For each of 16 crystals with the Heusler structure, the table gives the elastic constant C11, Young's modulus and Debye temperature, computed with LDA using the VASP 6.6.1 code.

| crystal | C11 (GPa) | Young's modulus (GPa) | elastic Debye temperature (K) |
|---|---|---|---|
| LiIr2Si | 484.01 | 361.5 | 451.8 |
| AlOs2Mo | 443.61 | 328.4 | 398.8 |
| LiCo2Si | 353.51 | 324.7 | 692.4 |
| MnCo2Ge | 330.71 | 274.9 | 503.6 |
| AlRu2Mo | 386.24 | 273.1 | 448.9 |
| TiNbRu2 | 335.32 | 199.8 | 375.2 |
| MnCrAl2 | 215.20 | 198.7 | 541.5 |
| TiAlNi2 | 250.47 | 196.4 | 485.9 |
| HfInCu2 | 196.22 | 156.4 | 305.3 |
| TiInCu2 | 180.86 | 147.3 | 351.9 |
| ScInCu2 | 160.67 | 142.4 | 354.5 |
| Ti2AlMo | 225.65 | 127.1 | 376.8 |
| LiIn2Ir | 151.74 | 118.6 | 265.3 |
| LiAlAu2 | 147.53 | 108.4 | 248.5 |
| LiAlAg2 | 119.91 | 104.5 | 322.5 |
| Ti2MnCr | 297.56 | 103.7 | 340.2 |

Of all the crystals here, LiIr2Si has the highest Young's modulus, at 361.5 GPa, and Ti2MnCr the lowest Young's modulus, at 103.7 GPa. A higher elastic constant C11 tends to go with a higher Young's modulus in this table. One pair that breaks the pattern is Ti2MnCr and TiInCu2. Although Ti2MnCr has a higher elastic constant C11 (297.56 GPa, compared with 180.86 GPa for TiInCu2), its Young's modulus is lower (103.7 GPa, compared with 147.3 GPa).